### Band gap, mean nearest-neighbour distance and ionisation energy of films that contain lead from calculation

The following table summarizes the band gap, mean nearest-neighbour distance and ionisation energy calculated for 15 films that contain lead, where every calculation used PBEsol in VASP 6.6.1.

| crystal | crystal structure | film | band gap (eV) | mean nearest-neighbour distance (Å) | ionisation energy (eV) |
|---|---|---|---|---|---|
| CsPbI3(010) | Pnma | 7.1 Å | 2.5 | 3.21 | 5.87 |
| SnPbTe2(110) | – | 10 Å, Sn at the surface | 0.2 | 3.09 | 4.09 |
| PbTe(001) | rock salt | 6.4 Å | 1.1 | 3.00 | 4.50 |
| SnPb4Te5(11-20) | R-3m | 4.5 Å | 0.9 | 3.00 | 4.65 |
| CaPbTe2(11-20) | R-3m | 4.5 Å | 2.1 | 2.99 | 5.05 |
| Sn2Pb3Te3Se2(010) | Imm2 | 9.4 Å | 0.4 | 2.99 | 4.23 |
| Pb4Te3S(100) | C2/m | 14.5 Å | 1.0 | 2.95 | 5.20 |
| Pb2TeSe(11-20) | R-3m | 4.5 Å | 1.3 | 2.88 | 4.77 |
| PbSnS2(110) | P4/mmm | 8.8 Å | 0.2 | 2.80 | 3.83 |
| MgPbSe2(11-20) | R-3m | 8.1 Å | 1.6 | 2.64 | 5.06 |
| MgPbS2(010) | Pmmn | 17.1 Å | 1.4 | 2.62 | 4.52 |
| MgPbSeS(11-20) | P-6m2 | 3.9 Å | 2.0 | 2.61 | 5.42 |
| Cd2SnPb2S5(11-20) | R3m | 4.0 Å | 1.9 | 2.56 | 5.12 |
| PbF2(111) | fluorite | 10.2 Å | 4.1 | 2.48 | 6.58 |
| HfPbO3(001) | Pnma | 8.7 Å | 1.9 | 2.10 | 5.41 |

The ionisation energy ranges from 3.83 eV for PbSnS2(110) to 6.58 eV for PbF2(111). The ionisation energy and the band gap tend to increase together, so that crystals whose ionisation energy is higher mostly show a larger band gap. For Pb4Te3S(100) and CaPbTe2(11-20) the tendency does not hold. With 5.20 eV, the ionisation energy of Pb4Te3S(100) is higher than the 5.05 eV of CaPbTe2(11-20), yet its band gap, 1.0 eV, is smaller than 2.1 eV. The 5 crystals that contain tin have a mean ionisation energy of 4.38 eV, while the remaining ones average 5.24 eV.